Using VASP with optB88-vdW, the minimum direct gap and effective hole mass were calculated for 6 crystals that contain copper, and the table below gives the values. Before these calculations, all structures were relaxed with PBEsol.

| crystal | structure | minimum direct gap (eV) | hole mass (mₑ) |
|---|---|---|---|
| MgCu2SnS4 | I-4 | 0.38 | 0.296 |
| Cu4SiCS6 | C2 | 0.83 | 0.645 |
| VCu3S4 | P-43m | 1.40 | 0.721 |
| Cs2CuBiCl6 | Fm-3m | 1.83 | 0.472 |
| NbCu3S4 | P-43m | 2.12 | 0.774 |
| TaCu3S4 | P-43m | 2.37 | 0.783 |

A tendency can be seen for the effective hole mass to be larger in crystals whose minimum direct gap is larger. Cs2CuBiCl6 and Cu4SiCS6 run against this tendency: the minimum direct gap of Cs2CuBiCl6 is larger (1.83 eV against 0.83 eV), yet its effective hole mass is smaller (0.472 mₑ against 0.645 mₑ). At one end of the range lies TaCu3S4, with an effective hole mass of 0.783 mₑ. At the other lies MgCu2SnS4, with 0.296 mₑ. Replacing one element by the next one down its group, as in VCu3S4 0.721 mₑ, NbCu3S4 0.774 mₑ, TaCu3S4 0.783 mₑ, raises the effective hole mass at each step.